### Table of electron affinity, minimum direct gap and ionisation energy for films with (11-20) faces

Here you find 11 films with (11-20) faces. For each of them, the electron affinity, minimum direct gap and ionisation energy were calculated with vdW-DF2 in SIESTA, and the table shows the results. The crystal structures were relaxed beforehand with PBE, a different method from the one used for these calculations.

| crystal | crystal structure | film | electron affinity (eV) | minimum direct gap (eV) | ionisation energy (eV) |
|---|---|---|---|---|---|
| ZnGeN2(11-20) | R3m | 6.4 Å | 5.234 | 0.719 | 5.933 |
| MgSnN2(11-20) | P3m1 | 8.6 Å | 5.009 | 0.243 | 5.252 |
| B2PN(11-20) | R3m | 5.8 Å | 4.307 | 1.372 | 5.679 |
| Ga2SbAs(11-20) | P3m1 | 4.2 Å | 3.783 | 1.482 | 5.264 |
| LiNbO3(11-20) | R3c | 5.2 Å | 3.775 | 3.415 | 7.051 |
| ZnGeSeC(11-20) | R3m | 3.5 Å | 3.741 | 1.805 | 5.313 |
| Al5As3P2(11-20) | R3m | 4.0 Å | 3.518 | 2.343 | 5.818 |
| Ga2PN(11-20) | P3m1 | 3.6 Å | 3.355 | 2.174 | 5.528 |
| Na3ICl2(11-20) | P-3m1 | 8.5 Å | 2.493 | 3.208 | 5.701 |
| KCaCO3F(11-20) | P-6m2 | 10.3 Å | 1.970 | 3.925 | 5.893 |
| K2HCl(11-20) | R-3m | 8.6 Å | 0.765 | 3.359 | 4.123 |

The electron affinity and the minimum direct gap tend to move in opposite directions in this table, although not every pair of crystals follows the pattern. LiNbO3(11-20) and Ga2PN(11-20) go against this tendency. The electron affinity is 3.775 eV for LiNbO3(11-20) and 3.355 eV for Ga2PN(11-20), so it is larger for LiNbO3(11-20), but the minimum direct gap of LiNbO3(11-20) is larger: 3.415 eV compared with 2.174 eV.